Crystals that contain yttrium and their calculated bulk modulus, mean nearest-neighbour distance, shear modulus and effective hole mass

The table below lists the bulk modulus, mean nearest-neighbour distance, shear modulus and effective hole mass of 9 crystals that contain yttrium, calculated at the PBEsol level with VASP 6.6.1. It should be kept in mind that calculations of this kind leave open whether every one of these crystals can be made, as some exist only on paper.

| crystal | structure | bulk modulus (GPa) | mean nearest-neighbour distance (Å) | shear modulus (GPa) | hole mass (mₑ) |
|---|---|---|---|---|---|
| YTaSiGeO8 | I-4m2 | 204.21 | 1.774 | 87.2 | 2.505 |
| YAl2GaN4 | Cm | 160.57 | 1.939 | 56.9 | 1.732 |
| YAlGaInN4 | Cm | 143.49 | 1.975 | 50.4 | 1.721 |
| YGaO3 | R3c | 145.90 | 2.002 | 68.7 | 2.412 |
| LaY2AlO6 | R3 | 150.21 | 2.060 | 68.2 | 1.467 |
| Y5GaN6 | P-6m2 | 136.58 | 2.249 | 43.7 | 0.307 |
| Y2ScInN4 | P2/m | 179.73 | 2.329 | 110.6 | 0.396 |
| YSc3Pt4Sb4 | P-43m | 121.40 | 2.739 | 58.1 | 0.196 |
| Y2Tl2Te3S | Cm | 36.28 | 2.986 | 21.9 | 0.387 |

The shear modulus and the bulk modulus tend to increase together, so that crystals whose shear modulus is higher mostly show a higher bulk modulus. For YGaO3 and YAl2GaN4 the tendency does not hold. With 68.7 GPa, the shear modulus of YGaO3 is higher than the 56.9 GPa of YAl2GaN4, yet its bulk modulus, 145.90 GPa, is lower than 160.57 GPa.